The table below lists the shear modulus, transverse speed of sound, Poisson's ratio and volume per atom of 13 crystals that contain boron, all calculated with PBEsol in the unnamed code.

| crystal | structure | shear modulus (GPa) | transverse speed of sound (km/s) | Poisson's ratio | volume per atom (Å³) |
|---|---|---|---|---|---|
| Y3ScIn4B4N12 | P3m1 | 48.1 | 2.96 | 0.2632 | 12.42 |
| Ga4B2Sb3As3 | P3m1 | 32.2 | 2.42 | 0.2927 | 22.38 |
| AlInBP3 | Cm | 53.9 | 3.82 | 0.2606 | 18.39 |
| GaBP2 | Cm | 86.1 | 4.72 | 0.2078 | 15.32 |
| Pb3BPO3 | P6_3/mmc | 24.1 | 1.70 | 0.3000 | 17.80 |
| In5BN6 | P31m | 69.2 | 3.16 | 0.3083 | 13.35 |
| Al2Ga3BN6 | P3m1 | 127.9 | 5.08 | 0.2500 | 10.01 |
| Sc3Al3Ga5BN12 | P31m | 69.0 | 3.89 | 0.3316 | 11.28 |
| BaB6 | Pm-3m | 134.1 | 5.52 | 0.1574 | 10.90 |
| Ni2BC | C2/m | 80.1 | 3.31 | 0.3518 | 7.98 |
| ThLaIr6B4 | P6/mmm | 118.1 | 2.73 | 0.3040 | 13.68 |
| B2PN | Cm | 218.8 | 8.22 | 0.1480 | 8.53 |
| LaAg3B2 | P6/mmm | 55.9 | 2.54 | 0.3114 | 15.50 |

Ga4B2Sb3As3 tops the list for volume per atom with 22.38 Å³, while Ni2BC comes last with 7.98 Å³. As a rule, the shear modulus falls as the volume per atom rises in this table.

Not every pair fits. With a volume per atom of 15.32 Å³, GaBP2 is ahead of Y3ScIn4B4N12 at 12.42 Å³, but its shear modulus of 86.1 GPa is higher than the 48.1 GPa of Y3ScIn4B4N12. BaB6 and Ni2BC break the pattern too: BaB6 has the larger volume per atom of the two (10.90 Å³ against 7.98 Å³), yet its shear modulus of 134.1 GPa is higher than the 80.1 GPa of Ni2BC. On average, the volume per atom comes to 11.12 Å³ for the 5 crystals that contain nitrogen, and to 15.24 Å³ for the rest.

A word of caution: calculations like these do not show that each crystal can be made, and some have never existed outside of paper.